Calculated volume per atom and formation energy of crystals of space group Pmm2 that contain germanium

In the table that follows, 12 crystals of space group Pmm2 that contain germanium are listed together with their volume per atom and formation energy, as calculated with LDA in GPAW.

\begin{tabular}{lrr}
\hline
crystal & volume per atom (Å³) & formation energy (eV/atom) \\
\hline
SiGeSn2 & 26.820 & 0.10 \\
SiGe2Sn & 24.196 & 0.08 \\
Ge7Pb & 24.143 & 0.11 \\
Ge7Sn & 23.602 & 0.03 \\
Si4Ge3Sn & 22.117 & 0.05 \\
SiGe7 & 21.903 & 0.01 \\
ZrSiGe2 & 19.048 & 0.15 \\
ZrHfSiGe & 17.517 & -0.60 \\
ZrNbSiGe & 16.707 & -0.50 \\
ZrTaSiGe & 16.707 & -0.43 \\
ZrTiSiGe & 16.272 & -0.62 \\
ZrVSiGe & 15.588 & -0.46 \\
\hline
\end{tabular}

In general, a higher formation energy is accompanied by a larger volume per atom, although the relation is not strict. The tendency does not hold for ZrSiGe2 and SiGe2Sn. Here ZrSiGe2 has the higher formation energy (0.15 eV/atom, against 0.08 eV/atom for SiGe2Sn), but its volume per atom, 19.048 Å³, is smaller than the 24.196 Å³ found for SiGe2Sn.

Volumes obtained with LDA are usually slightly smaller than the measured ones, so the densities come out slightly too high.